We calculate the lattice parameter c and formation energy of 6 crystals of space group Pnma that contain chlorine with rev-vdW-DF2, using VASP, and collect the results in the table below. The column for the mean atomic mass follows from each formula and needs no calculation.

```
crystal,mean atomic mass (u),c (Å),formation energy (eV/atom)
BiSeCl,108,11.70,-0.7308
GeICl,78,10.28,-0.7806
BiSCl,92,9.88,-0.8040
SnICl,94,10.08,-1.0159
PbICl,123,9.61,-1.1399
SnCl2,63,9.19,-1.1928
```

BiSeCl has the largest lattice parameter c in the table (11.70 Å), and SnCl2 has the smallest lattice parameter c (9.19 Å). The lattice parameter c and the formation energy tend to move together: where the lattice parameter c is larger, the formation energy is usually higher too.

A case that does not fit is the comparison of SnICl (lattice parameter c 10.08 Å, formation energy -1.0159 eV/atom) with BiSCl (lattice parameter c 9.88 Å, formation energy -0.8040 eV/atom), where the larger lattice parameter c is accompanied by a lower formation energy. The lattice parameter c falls steadily through the series GeICl 10.28 Å, SnICl 10.08 Å, PbICl 9.61 Å, in which one element descends its group.